For 10 films with (110) faces, the table gives the density of states near the Fermi level and net spin moment per atom. These are calculated values, obtained with RPBE in GPAW 26.7.0. The structures used here come from an earlier relaxation with PBEsol.

| crystal | crystal structure | film | DOS within 0.2 eV of the Fermi level (states/eV per atom) | net moment per atom (μB) |
|---|---|---|---|---|
| FePd(110) | P4/mmm | 9.4 Å | 0.86 | 1.700 |
| ZnCo2Sn(110) | P4/mmm | 4.3 Å | 1.25 | 0.647 |
| BaMnAu2(110) | P4/mmm | 9.7 Å | 0.66 | 1.139 |
| Ti2In3N5(110) | – | 8 Å, Ti at the surface | 0.46 | 0.097 |
| FeCu(110) | P4/mmm | 5.2 Å | 1.01 | 1.427 |
| VPtSi(110) | – | 8 Å, Si at the surface | 0.70 | 0.313 |
| TiAu(110) | Pmma | 4.9 Å | 1.19 | 0.515 |
| Fe3Sn(110) | Fm-3m | 6.3 Å | 0.93 | 1.836 |
| Ti2W3(110) | – | 11 Å, Ti at the surface | 1.10 | 0.184 |
| MgFeCuMo(110) | P4mm | 5.6 Å | 1.09 | 0.596 |

Of all the crystals listed, Fe3Sn(110) has the largest net spin moment per atom (1.836 μB) and Ti2In3N5(110) the smallest (0.097 μB). Across the table, the net spin moment per atom does not follow the density of states near the Fermi level in any obvious way. If we split the table, the 4 crystals that contain iron come to a mean net spin moment per atom of 1.390 μB, compared with 0.482 μB for the remaining ones.